The following entries cover 15 crystals that contain tellurium. Their minimum direct gaps are calculated values, obtained with G0W0@PBEsol in VASP. The geometries were taken from an earlier relaxation with rev-vdW-DF2. The column of mean atomic mass is fixed by the formula of each crystal and is not a computed result. Such calculations leave open whether each of these crystals can be made, and some of them exist only on paper.

| crystal | minimum direct gap (eV) | mean atomic mass (u) |
|---|---|---|
| Ge4TeSeS2 (Pm) | 0.98 | 70.2 |
| Ge4TeSe2S (Pm) | 0.93 | 76.0 |
| WMo3Te4S4 (Pm) | 1.24 | 92.5 |
| Mo2TeSe3 (P3m1) | 1.39 | 92.7 |
| Sn4TeSeS2 (Pm) | 1.03 | 93.2 |
| GaTe (P-6m2) | 1.13 | 98.7 |
| GaTe (R3m) | 1.19 | 98.7 |
| Ge2As2Te5 (P-3m1) | 0.43 | 103.7 |
| ScGe2SbTe5 (P3m1) | 0.58 | 105.6 |
| Mo2Te3Se (P3m1) | 1.12 | 108.9 |
| Ge2Sb2Te5 (P-3m1) | 0.37 | 114.1 |
| MoTe2 (P6_3/mmc) | 1.29 | 117.0 |
| W2Mo2Te7S (Pm) | 0.99 | 123.7 |
| WMoTe4 (P-6m2) | 1.22 | 131.7 |
| WTe2 (P6_3/mmc) | 1.31 | 146.3 |

At one end of the range stands Mo2TeSe3, with a minimum direct gap of 1.39 eV. At the other stands Ge2Sb2Te5, with 0.37 eV. Across the table, the minimum direct gap does not follow the mean atomic mass in any evident way. A mean minimum direct gap of 0.66 eV is found for the 5 crystals that contain germanium, and one of 1.19 eV for the remainder.